This table covers 9 crystals that contain molybdenum. For each, the Young's modulus, Poisson's ratio and Fermi velocity were computed with PBE. CP2K 2026.2 was used.

```
crystal	structure	Young's modulus (GPa)	Poisson's ratio	mean Fermi velocity (×10⁵ m/s)
TaMo	CsCl type	214.87	0.3458	7.570
AlRu2Mo	Heusler	228.62	0.3449	2.399
AlOs2Mo	Heusler	307.21	0.3187	3.545
NbMo2	Fmmm	255.49	0.3157	7.653
VMoSi2	Pmmm	212.65	0.3108	4.860
Ti2PtMo	Heusler	236.71	0.3006	3.452
Co3Mo	Cu3Au type	365.76	0.2645	2.566
PtIrWMo	Pmm2	450.01	0.2581	5.346
WMoSiC	P3m1	399.67	0.2540	4.249
```

At the top of the range in Fermi velocity stands NbMo2, with 7.653 ×10⁵ m/s. At the bottom stands AlRu2Mo, with 2.399 ×10⁵ m/s. For these crystals, the Poisson's ratio cannot be told from the Fermi velocity. No clear relation is found.